Crystals that contain oxygen: minimum direct gaps

Below are the minimum direct gaps of 10 crystals that contain oxygen. They come from TPSS calculations in Quantum ESPRESSO. Structural relaxation was done separately, with PBE. Mean atomic masses are taken from the formula alone.

| crystal | structure | minimum direct gap (eV) | mean atomic mass (u) |
|---|---|---|---|
| SiO2 | P3_221 | 6.44 | 20.0 |
| HfTiO4 | F-43m | 4.23 | 48.4 |
| NaLiTa2O6 | R3 | 3.53 | 48.8 |
| BaHfAl2O6 | R32 | 3.39 | 46.6 |
| LiNbO3 | P4mm | 2.81 | 29.6 |
| LaAlO3 | P3m1 | 2.73 | 42.8 |
| BaO | P6_3/mmc | 2.71 | 76.7 |
| SrTiO3 | cubic perovskite | 2.42 | 36.7 |
| Sr3ZrTi2O9 | P4/mmm | 2.30 | 39.6 |
| MgZn2O3 | P3m1 | 1.31 | 33.8 |

For minimum direct gap, SiO2 stands at the top with 6.44 eV. MgZn2O3 stands at the bottom with 1.31 eV. Minimum direct gap and mean atomic mass vary without a clear pattern across the table. Compare LaAlO3 and BaO. Their minimum direct gaps, 2.73 eV and 2.71 eV, are almost equal. Their mean atomic masses, 42.8 u and 76.7 u, are clearly different.